**Table of work function and density of states near the Fermi level for films with (001) faces that contain lead**

The table holds 13 films with (001) faces that contain lead with their work function and density of states near the Fermi level, all calculated with PBEsol using GPAW.

| crystal | crystal structure | film | work function (eV) | DOS within 0.2 eV of the Fermi level (states/eV per atom) |
|---|---|---|---|---|
| HfVPb(001) | – | 7 Å, Pb at the surface | 3.90 | 1.179 |
| Pb(001) | – | 7 Å, Pb at the surface | 3.84 | 0.814 |
| PbBi(001) | rock salt | 16.0 Å | 4.29 | 0.732 |
| PbSb2(001) | – | 7 Å, Sb at the surface | 4.79 | 0.722 |
| PbBi2(001) | – | 7 Å, Bi at the surface | 4.50 | 0.646 |
| PtPb4(001) | Ccce | 10.0 Å | 4.04 | 0.605 |
| SrPbP(001) | – | 9 Å, Pb at the surface | 4.26 | 0.564 |
| BaPb(001) | Cmcm | 14.4 Å | 2.99 | 0.563 |
| ZrHf2MoPb2(001) | Immm | 15.1 Å | 4.11 | 0.553 |
| Hf3Pd3Si2Pb(001) | – | 11 Å, Pb at the surface | 4.05 | 0.537 |
| ScPb2Se3(001) | – | 8 Å, Pb at the surface | 3.22 | 0.509 |
| MgPb(001) | Pmma | 16.0 Å | 3.91 | 0.476 |
| Pt4Si2GePb(001) | – | 7 Å, Pb at the surface | 4.41 | 0.386 |

The density of states near the Fermi level runs from 0.386 states/eV per atom for Pt4Si2GePb(001) up to 1.179 states/eV per atom for HfVPb(001). There is no clear trend linking the density of states near the Fermi level to the work function across these rows. For SrPbP(001) and BaPb(001) the density of states near the Fermi level is almost the same (0.564 states/eV per atom, 0.563 states/eV per atom). The work function is not: 4.26 eV for SrPbP(001), 2.99 eV for BaPb(001).